The following table summarises calculated lattice parameter a and density for 6 crystals of space group Cmc2_1 that contain nitrogen, obtained with PET-MAD-S 1.6+D3(BJ) in UPET. The mean atomic mass listed in the table is obtained from the formula, not from the calculations.

\begin{tabular}{lrrr}
\hline
crystal & mean atomic mass (u) & a (Å) & density (g/cm³) \\
\hline
VZn2N3 & 37.29 & 9.4144 & 5.477 \\
Si2N2O & 20.04 & 8.8594 & 2.828 \\
AsNF2 & 31.73 & 8.6144 & 3.578 \\
TaZn2N3 & 58.96 & 9.7533 & 7.909 \\
Al3GaP2N2 & 30.08 & 6.9034 & 3.386 \\
Zn2PN3 & 33.96 & 9.2997 & 5.463 \\
\hline
\end{tabular}

On the whole, the density follows the lattice parameter a, with crystals of larger lattice parameter a mostly showing a higher density. A counterexample is provided by Si2N2O, whose lattice parameter a of 8.8594 Å is larger than the 8.6144 Å of AsNF2, while its density of 2.828 g/cm³ is lower than that of AsNF2, which is 3.578 g/cm³. The 3 crystals that contain zinc have a mean lattice parameter a of 9.4891 Å, while the mean for the remaining crystals is 8.1257 Å.